We report the formation energy and volume per atom of 20 crystals of space group P6_3/mmc. Every value results from a calculation with r2SCAN in VASP 6.6.1.

```
crystal   formation energy (eV/atom)  volume per atom (Å³)
TaMoN2                         −0.79                  10.4
Nb3Al3C5                       −0.44                  11.2
Nb3AlC2                        −0.69                  13.4
Nb2Co3Ru                       −0.10                  13.5
LiInO2                         −1.86                  13.5
Ni2Sn                          −0.11                  13.6
Ru3Ge                           0.14                  13.8
TiAlPt                         −0.99                  15.3
MgZn3                          −0.06                  15.5
NaBeP                          −0.59                  17.0
Ni2AuSn3                       −0.21                  18.7
Hf3Pt                          −0.42                  19.6
Cu2AuSn3                       −0.06                  20.0
GaInS3                         −0.65                  21.2
LaN                            −1.55                  21.5
CuAg2Sn3                        0.07                  21.6
HgS                            −0.11                  26.1
CaMg2                          −0.12                  28.2
SrGaSn                         −0.64                  28.4
SrMg2                          −0.11                  31.3
```

The volume per atom and the formation energy show no clear relation in this table. Averaged over the 3 crystals that contain magnesium, the volume per atom is 25.0 Å³. The other crystals give a mean of 17.6 Å³.